Maximum zone-centre phonon frequency without LO shift, bulk modulus and elastic constant C13 in a set of crystals that contain nickel

For 14 crystals that contain nickel, the maximum zone-centre phonon frequency without LO shift, bulk modulus and elastic constant C13 were calculated with MACE-MPA-0 using MACE, and the results are collected in the table below.

| crystal | structure | max. phonon at Γ, no LO shift (cm⁻¹) | bulk modulus (GPa) | C13 (GPa) |
|---|---|---|---|---|
| NiCuSn | I4mm | 206 | 116.8 | 93.77 |
| NiCuSn2 | P3m1 | 221 | 86.4 | 56.55 |
| MnNi3Pt3Ru | P4mm | 233 | 223.2 | 179.56 |
| NiCu2Ru | R3m | 233 | 176.3 | 106.99 |
| Co2NiAg | P4/mmm | 234 | 165.0 | 128.73 |
| Fe7CoNi5Pd | P4mm | 243 | 164.9 | 135.39 |
| CoNiPt | P3m1 | 248 | 216.3 | 127.08 |
| FeNiSb | P-62m | 260 | 113.5 | 83.04 |
| Ti4FeNiIr2 | R-3m | 260 | 178.5 | 122.48 |
| AlNi2AgTe4 | I-42m | 278 | 55.7 | 46.30 |
| V2Ni6Si3Ge | P3m1 | 342 | 172.6 | 117.69 |
| Al3NiPt | P3m1 | 356 | 147.4 | 97.33 |
| NiPd2PtSi4 | P4mm | 359 | 168.1 | 123.51 |
| Ni8CN | P4/mmm | 597 | 217.5 | 139.60 |

Of the crystals listed, Ni8CN has the highest maximum zone-centre phonon frequency without LO shift, at 597 cm⁻¹, and NiCuSn the lowest maximum zone-centre phonon frequency without LO shift, at 206 cm⁻¹. The bulk modulus and the maximum zone-centre phonon frequency without LO shift do not appear to be related in any consistent way here. The 3 crystals that contain copper have a mean maximum zone-centre phonon frequency without LO shift of 220 cm⁻¹, against 310 cm⁻¹ for the rest.